Table of minimum direct gaps for crystals with the half-Heusler structure

For 12 crystals with the half-Heusler structure, the table gives the minimum direct gaps as calculated with PBE in CP2K. Relaxation of the crystal structures had been done with PBEsol before the present calculations. The mean atomic mass is not a result of the calculations but follows directly from the formula.

| crystal | mean atomic mass (u) | minimum direct gap (eV) |
|---|---|---|
| YPtSb | 135.2 | 0.44 |
| ScAuSn | 120.2 | 1.45 |
| NbCoPb | 119.7 | 1.28 |
| ZrPtGe | 119.6 | 1.90 |
| LuNiSb | 118.5 | 1.24 |
| ZrPdSn | 105.5 | 1.03 |
| TiPtGe | 105.2 | 1.84 |
| HfNiSi | 88.4 | 1.19 |
| VFeSb | 76.2 | 0.98 |
| ScNiSb | 75.1 | 1.29 |
| VCoSi | 46.0 | 1.03 |
| TiNiSi | 44.9 | 1.31 |

Of the crystals in the table, ZrPtGe has the largest minimum direct gap, 1.90 eV, and YPtSb the smallest minimum direct gap, 0.44 eV. In this table, the minimum direct gap and the mean atomic mass are not related in any clear way. Similar minimum direct gaps, 1.28 eV and 1.29 eV, go with clearly different mean atomic masses in NbCoPb and ScNiSb: 119.7 u and 75.1 u. The mean minimum direct gap is 0.99 eV for the 4 crystals that contain antimony and 1.38 eV for the others.